Table of Fermi velocity and density of states near the Fermi level for crystals of two elements

For 13 crystals of two elements, the table shows the Fermi velocity and density of states near the Fermi level. These were obtained from r2SCAN calculations in the unnamed plane-wave code. The column with the mean atomic mass is not a computed result. It is derived from the formula.

```
crystal	structure	mean Fermi velocity (×10⁵ m/s)	DOS within 0.2 eV of the Fermi level (states/eV per atom)	mean atomic mass (u)
AlSn	WC type	13.21	0.36	72.85
CaTl	CsCl type	10.01	0.45	122.23
ZnAu3	Cmmm	9.79	0.29	164.07
AgPt	R-3m	9.02	0.37	151.48
LaPd3	Cu3Au type	7.88	0.23	114.54
ScSe	rock salt	6.65	0.60	61.96
LuHg	CsCl type	6.25	0.58	187.78
LaO2	I4/mmm	5.41	0.40	56.97
ScCu2	I4/mmm	5.33	0.35	57.35
HfRh3	Cu3Au type	4.70	0.79	121.81
VIr3	I4/mmm	4.32	0.68	156.90
Ti2Ni	P-3m1	3.11	1.01	51.48
TmMg3	Cu3Au type	1.86	2.60	60.46
```

The density of states near the Fermi level is highest for TmMg3, with 2.60 states/eV per atom. It is lowest for LaPd3, with 0.23 states/eV per atom. Most crystals with a higher Fermi velocity have a lower density of states near the Fermi level. The rule is not strict.

CaTl and ScCu2 go against this tendency. The Fermi velocity of CaTl is higher, 10.01 ×10⁵ m/s against 5.33 ×10⁵ m/s. Yet its density of states near the Fermi level is higher, 0.45 states/eV per atom against 0.35 states/eV per atom. The tendency also fails for AlSn and LaPd3. Of the two, AlSn has the higher Fermi velocity, 13.21 ×10⁵ m/s against 7.88 ×10⁵ m/s. Even so, its density of states near the Fermi level of 0.36 states/eV per atom is higher than the value of 0.23 states/eV per atom for LaPd3.